Calculated work function and density of states near the Fermi level for films with (11-20) faces

The table lists work function and density of states near the Fermi level for 7 films with (11-20) faces, calculated with optB88-vdW in SIESTA 5.4.2. The crystal structures had been relaxed with PBE before these calculations.

```json
[
  {"crystal": "GaIr2Pb(11-20)", "crystal structure": "P-6m2", "film": "7.9 Å", "work function (eV)": 4.78, "DOS within 0.2 eV of the Fermi level (states/eV per atom)": 0.8},
  {"crystal": "Ni3Ir(11-20)", "crystal structure": "R-3m", "film": "7.8 Å", "work function (eV)": 4.52, "DOS within 0.2 eV of the Fermi level (states/eV per atom)": 1.8},
  {"crystal": "Sb(11-20)", "crystal structure": "R-3m", "film": "4.4 Å", "work function (eV)": 4.37, "DOS within 0.2 eV of the Fermi level (states/eV per atom)": 0.3},
  {"crystal": "YGa2(11-20)", "crystal structure": "P6/mmm", "film": "6.3 Å", "work function (eV)": 4.10, "DOS within 0.2 eV of the Fermi level (states/eV per atom)": 0.8},
  {"crystal": "Bi(11-20)", "crystal structure": "R-3m", "film": "13.7 Å", "work function (eV)": 4.08, "DOS within 0.2 eV of the Fermi level (states/eV per atom)": 0.3},
  {"crystal": "BaCaGa4P4(11-20)", "crystal structure": "P-3m1", "film": "5.9 Å", "work function (eV)": 3.84, "DOS within 0.2 eV of the Fermi level (states/eV per atom)": 0.4},
  {"crystal": "Hf(11-20)", "crystal structure": "hcp", "film": "4.8 Å", "work function (eV)": 2.91, "DOS within 0.2 eV of the Fermi level (states/eV per atom)": 1.2}
]
```

Sorting the crystals by density of states near the Fermi level leaves the work functions without a clear trend.